# Results for crystals that contain lanthanum: mean nearest-neighbour distance and minimum direct gap

For 10 crystals that contain lanthanum, the table reports the mean nearest-neighbour distance and minimum direct gap as calculated with PBEsol in VASP.

```
crystal	structure	mean nearest-neighbour distance (Å)	minimum direct gap (eV)
LaCo3B4O12	R32	1.50	0.7
LaScAl2O6	R3	1.96	4.5
La3Y3TaNbS14	P1	2.53	1.0
LaTi2TaO8	I-4m2	1.88	2.7
LaYIn2O6	P3m1	2.26	1.6
KLaTiO4	P4/nmm	2.11	2.5
La4PtO8	Cmmm	2.13	2.0
LaCuC2O6	R-3	1.50	1.1
CsLaSi2O6	P4/mmm	2.02	1.5
LaLuTa2O8	P2	1.99	4.1
```

No clear pattern connects the minimum direct gaps in this table with the mean nearest-neighbour distances.